For 8 crystals that contain yttrium I give here the mean nearest-neighbour distance and density. The values come from my own calculations with SevenNet-l3i5, run in SevenNet.

| crystal | structure | mean nearest-neighbour distance (Å) | density (g/cm³) |
|---|---|---|---|
| LuYAl2O6 | Imm2 | 1.9658 | 6.68 |
| YMg2TaO6 | P4/mmm | 2.1430 | 4.87 |
| YSc2N3 | P2/m | 2.3034 | 4.81 |
| YSc2GaN4 | I4/mmm | 2.1838 | 5.25 |
| Y2CuO4 | I4/mmm | 2.1221 | 5.71 |
| YSc6AlN8 | Pm | 2.1900 | 4.43 |
| Y2ScAlO6 | R3 | 2.0326 | 4.62 |
| YAl2Si2 | P-3m1 | 2.6044 | 3.27 |

A higher density mostly goes with a smaller mean nearest-neighbour distance in this table. Compare YSc2GaN4 and Y2ScAlO6. Although the density of YSc2GaN4 (5.25 g/cm³) is higher than that of Y2ScAlO6 (4.62 g/cm³), the mean nearest-neighbour distance of YSc2GaN4 (2.1838 Å) is larger than that of Y2ScAlO6 (2.0326 Å). I compared the 4 crystals that contain oxygen with the remainder. Their mean density is 5.47 g/cm³, that of the others 4.44 g/cm³.